The following table contains calculated change in volume per atom, substitution energy and distance to the site's neighbours for 18 chlorine-doped crystals. The calculations were done with MACE-MPA-0 in MACE.

\begin{tabular}{lrrrrr}
\hline
crystal & crystal structure & defect & change in volume (\%) & substitution energy (eV) & mean distance to neighbours (Å) \\
\hline
Cd4TeSe3 & P4/mmm & Cl-doped, cell of 32 atoms & -1.096 & -1.44 & 2.975 \\
PbS & I4/mmm & Cl-doped, −0.5\% biaxial strain in the (001) plane, cell of 32 atoms & 0.364 & -0.58 & 3.114 \\
Ge2SnTe2Se & P3m1 & Cl-doped, cell of 24 atoms & -1.159 & -0.45 & 2.841 \\
Pd3PtTe4Se4 & P3m1 & Cl-doped, cell of 36 atoms & 0.309 & -0.19 & 2.677 \\
Zn5HgSeS5 & P3m1 & Cl-doped, cell of 48 atoms & 0.387 & 0.01 & 2.614 \\
InAs & zinc blende & Cl-doped, cell of 32 atoms & 0.949 & 0.12 & 2.893 \\
La4Se3S & Pm-3m & Cl-doped, cell of 32 atoms & 0.464 & 0.83 & 3.196 \\
ZrSiS & P4/nmm & Cl-doped, cell of 24 atoms & 1.157 & 0.95 & 2.738 \\
Cu7AgO4 & P2/m & Cl-doped, cell of 24 atoms & 3.724 & 1.88 & 2.505 \\
BaSrTi2O6 & R3m & Cl-doped, cell of 30 atoms & 4.056 & 2.65 & 2.457 \\
HfTi3O8 & C222 & Cl-doped, cell of 36 atoms & 2.707 & 3.01 & 2.465 \\
AlInCu2O4 & P2/m & Cl-doped, cell of 32 atoms & 2.129 & 3.37 & 2.533 \\
ZnAlNO & Pmc2\_1 & Cl-doped, cell of 32 atoms & 4.188 & 3.65 & 2.305 \\
Hf3AlN & Cmcm & Cl-doped, cell of 30 atoms & 3.058 & 3.77 & 2.479 \\
Zr4HfN5 & I4/m & Cl-doped, cell of 40 atoms & 2.378 & 4.03 & 2.527 \\
AlGaO3 & Cm & Cl-doped, cell of 30 atoms & 3.666 & 4.22 & 2.221 \\
Ti2N & I4\_1/amd & Cl-doped, cell of 30 atoms & 2.802 & 4.39 & 2.276 \\
Al2O3 & R-3c & Cl-doped, cell of 40 atoms & 3.803 & 6.30 & 2.214 \\
\hline
\end{tabular}

In general, the change in volume per atom is smaller where the distance to the site's neighbours is larger, though not in every case. The tendency does not hold for Cl-doped La4Se3S and Cl-doped Ge2SnTe2Se. The distance to the site's neighbours of Cl-doped La4Se3S is larger (3.196 Å, against 2.841 Å for Cl-doped Ge2SnTe2Se). Its change in volume per atom is larger (0.464 %, against -1.159 %). The change in volume per atom ranges from -1.159 % for Cl-doped Ge2SnTe2Se to 4.188 % for Cl-doped ZnAlNO. I find a mean change in volume per atom of -0.649 % for the 3 crystals that contain tellurium, and 2.389 % for the rest.

All defects considered here are neutral. I give their energies for atoms exchanged with the pure elements.